Calculated phonon-limited resistivity at 300 K and shear modulus of crystals that contain iridium

The phonon-limited resistivity at 300 K and shear modulus of 9 crystals that contain iridium were calculated with PBEsol in the unnamed code, and the results are collected in the following table. Only the mean atomic mass does not stem from the calculations, since the formula already determines it.

| crystal | resistivity from phonons at 300 K (μΩ cm) | shear modulus (GPa) | mean atomic mass (u) |
|---|---|---|---|
| Al2CuIr (Heusler) | 13.08 | 50.81 | 77.4 |
| TiAl5Ir (P4/mmm) | 20.87 | 68.12 | 53.6 |
| Sc3Al3Ga2Ir (P-62m) | 29.31 | 75.36 | 60.8 |
| TiAlIr (I4mm) | 46.45 | 80.34 | 89.0 |
| ZrTiIrMo (F-43m) | 25.27 | 86.39 | 106.8 |
| IrRuO4 (P-42_1m) | 14.13 | 102.54 | 59.5 |
| TiIr2W (P4/mmm) | 19.64 | 125.61 | 154.0 |
| AgIrW2 (Pmm2) | 28.66 | 131.89 | 166.9 |
| NbIr3 (Cu3Au type) | 7.68 | 221.77 | 167.4 |

If we compare the phonon-limited resistivity at 300 K with the shear modulus, no clear pattern emerges from these crystals. Of all the crystals in the table, TiAlIr has the highest phonon-limited resistivity at 300 K, 46.45 μΩ cm, and NbIr3 the lowest, 7.68 μΩ cm.